# Calculated volume per atom, minimum direct gap and density of crystals of space group Amm2

The table lists 16 crystals of space group Amm2 with their volume per atom, minimum direct gap and density. All values were calculated with r2SCAN in VASP.

| crystal | volume per atom (Å³) | minimum direct gap (eV) | density (g/cm³) |
|---|---|---|---|
| Hf3TiO8 | 10.69 | 3.317 | 9.208 |
| NaLaHf2O6 | 13.57 | 4.497 | 7.522 |
| W3MoO12 | 14.04 | 0.678 | 6.206 |
| Ba2ScNbO6 | 14.23 | 2.050 | 5.935 |
| Ba3SrTi2O8 | 14.93 | 2.370 | 5.747 |
| Zr3SiO8 | 10.88 | 4.107 | 5.465 |
| AlB3Sb4 | 21.03 | 0.216 | 5.393 |
| Ta3VSe10 | 32.07 | 0.478 | 5.116 |
| ZrGeO3 | 14.18 | 3.358 | 4.963 |
| GaIn3AsP3 | 24.96 | 0.830 | 4.841 |
| Si3Ge4Sn | 23.01 | 0.348 | 4.452 |
| GeSiO3 | 11.49 | 3.193 | 4.298 |
| KScZr2O6 | 14.12 | 4.181 | 4.263 |
| CsSnIBr2 | 42.27 | 0.423 | 4.230 |
| AlGa3SbP3 | 22.39 | 0.430 | 4.180 |
| MgSiAs2O8 | 11.18 | 2.995 | 4.089 |

The minimum direct gap is largest for NaLaHf2O6 (4.497 eV) and smallest for AlB3Sb4 (0.216 eV). As a rule, the minimum direct gap is smaller where the volume per atom is larger. The rule does not always hold. Hf3TiO8 and NaLaHf2O6 are a counterexample. With 13.57 Å³ against 10.69 Å³, NaLaHf2O6 has the larger volume per atom. But its minimum direct gap is larger: 4.497 eV, against 3.317 eV for Hf3TiO8. Ta3VSe10 and AlB3Sb4 also break the trend. The volume per atom of Ta3VSe10 is larger, at 32.07 Å³ against 21.03 Å³. But the minimum direct gap of Ta3VSe10 is larger, at 0.478 eV against 0.216 eV. Split the table in two. The 10 crystals that contain oxygen have a mean minimum direct gap of 3.075 eV. The remaining ones average 0.454 eV. W3MoO12 and KScZr2O6 are close in volume per atom, with 14.04 Å³ and 14.12 Å³. In minimum direct gap they are far apart, at 0.678 eV and 4.181 eV.